### Density, elastic constant C12 and elastic constant C44 across crystals of two elements

The table below lists density, elastic constant C12 and elastic constant C44 for 13 crystals of two elements. All values are calculated, using r2SCAN+rVV10 in the unnamed code.

```
crystal             density (g/cm³)  C12 (GPa)  C44 (GPa)
FeIr3 (Cu3Au type)            19.16     249.80        222
Ge3Pb (P-4m2)                  6.60      26.05         39
WB2 (P6_3/mmc)                12.51     155.14        244
HgSe (zinc blende)             8.00      49.24         20
PbCl2 (P3m1)                   5.08      20.35         10
HfIr3 (Cu3Au type)            20.66     234.07        232
ZnO (zinc blende)              5.78     141.90         65
TaSe2 (CdI2 type)              8.47      28.54         14
PbI2 (P3m1)                    6.02      10.49          6
TiAl (P4/mmm)                  3.89      63.71        127
FeCo3 (Cu3Au type)             8.82     191.50        141
Al2O3 (R-3)                    3.81     136.68        104
MoB2 (P6_3/mmc)                7.16     136.28        235
```

The elastic constant C12 ranges from 10.49 GPa for PbI2 to 249.80 GPa for FeIr3. There is a rough trend. A higher elastic constant C12 mostly comes with a higher elastic constant C44. FeIr3 and WB2 go against this. FeIr3 has the higher elastic constant C12 of the two (249.80 GPa against 155.14 GPa), but its elastic constant C44 is lower: 222 GPa against 244 GPa. For MoB2 the elastic constant C12 is 136.28 GPa, for Al2O3 it is 136.68 GPa, so nearly the same. The elastic constant C44 is 235 GPa for MoB2 but 104 GPa for Al2O3.